## Computed density and formation energy for crystals that contain indium

What follows are the calculated density and formation energy of 7 crystals that contain indium. The method was PET-MAD-S 1.6, and the program was UPET 0.3.1.

```
crystal	structure	density (g/cm³)	formation energy (eV/atom)
TaInS2	P6_3/mmc	7.1	-1.031
Ga4In3TlC6	Pm	6.9	0.818
In4Se3S	Pm-3m	6.2	-0.555
GaInAsP	Pmn2_1	5.0	-0.415
Al3In2Sb4N	R3m	4.9	-0.044
Al3GaInAs5	R3m	4.4	-0.516
Al2GaInP4	Cm	3.5	-0.576
```

Knowing the density of a crystal here says little about its formation energy. Of all the crystals here, Ga4In3TlC6 has the highest formation energy, at 0.818 eV/atom. TaInS2 has the lowest, at −1.031 eV/atom.